Calculated values, r2SCAN in VASP: band gaps for 16 crystals of space group Amm2 that contain oxygen, one row per crystal. Before these runs, the structures were relaxed with PBE. Unlike the other columns, the mean atomic mass is not computed but read off the formula.

| crystal | mean atomic mass (u) | band gap (eV) |
|---|---|---|
| KScPb2O6 | 59 | 0.000 |
| Hf3WO8 | 71 | 0.000 |
| RuWO5 | 52 | 0.000 |
| LiCu3O8 | 27 | 0.000 |
| CrMoTeO9 | 35 | 0.363 |
| MgCuO2 | 30 | 0.516 |
| NaLaSn2O6 | 50 | 1.942 |
| HfTiPb2O6 | 74 | 2.666 |
| ZrSnPb2O6 | 72 | 2.677 |
| NaLiTa2O6 | 49 | 3.006 |
| LaNbPb2O6 | 74 | 3.101 |
| Ta2NbAsO10 | 49 | 3.525 |
| KLaHf2O6 | 63 | 4.079 |
| Ba2CaHf3O9 | 66 | 4.192 |
| KYZr2O6 | 41 | 4.218 |
| Zr3HfO8 | 48 | 4.653 |

The mean atomic mass hardly separates Hf3WO8 from ZrSnPb2O6 (71 u against 72 u), while the band gap does: 0.000 eV against 2.677 eV. In these crystals the mean atomic mass and the band gap look unrelated. Mean band gap: 3.849 eV over the 3 crystals that contain zirconium, 1.799 eV over all others.